Here we list Debye temperature, minimum direct gap and longitudinal speed of sound for 8 crystals of space group P2_1/c. The calculations used PBEsol and were run in VASP 6.6.1. Mean atomic mass comes from the chemical formula, not from the calculations.

```
crystal    mean atomic mass (u)  elastic Debye temperature (K)  minimum direct gap (eV)  longitudinal speed of sound (km/s)
HfSe2                       112                          240.1                      0.8                               3.541
PdPtSe4                     103                          229.3                      0.5                               4.138
HfS2                         81                          311.7                      1.1                               4.413
CdP4                         47                          338.0                      0.4                               5.181
HfO2                         70                          471.1                      4.0                               5.759
RuAsS                        69                          516.2                      1.3                               6.681
BaZrAl2O6                    38                          533.5                      4.0                               6.869
ZrSnO4                       46                          564.4                      2.6                               7.318
```

The Debye temperature is highest for ZrSnO4 and lowest for PdPtSe4. The values are 564.4 K and 229.3 K. In most cases, the Debye temperature is higher where the longitudinal speed of sound is higher. This is a tendency, not a rule. One exception is PdPtSe4. It has a higher longitudinal speed of sound than HfSe2 (4.138 km/s against 3.541 km/s), but its Debye temperature is lower (229.3 K against 240.1 K). For the 3 crystals that contain oxygen, the Debye temperature averages 523.0 K. For the remaining crystals it averages 327.1 K.